For 7 crystals of space group I-4m2, the Debye temperature, elastic constant C44, bulk modulus and formation energy were calculated with r2SCAN in VASP 6.6.1. The values are collected in the following table.

```
crystal	elastic Debye temperature (K)	C44 (GPa)	bulk modulus (GPa)	formation energy (eV/atom)
Al3SbAs2	362.43	51.1	69	-0.4733
SiGeSn2O8	583.83	78.1	214	-2.0227
In2CuAsSe2	235.37	33.3	60	-0.4952
Ti2SiGeO8	706.12	92.0	237	-2.7650
In2CuBiSe2	185.92	24.2	50	-0.3252
In3SbAs2	226.73	32.2	52	-0.3222
Ga3SbAs2	312.02	48.4	65	-0.3500
```

The elastic constant C44 ranges from 24.2 GPa for In2CuBiSe2 to 92.0 GPa for Ti2SiGeO8. Without exception, the order of the crystals by Debye temperature matches their order by elastic constant C44. The mean elastic constant C44 is 29.9 GPa among the 3 crystals that contain indium and 67.4 GPa among the others.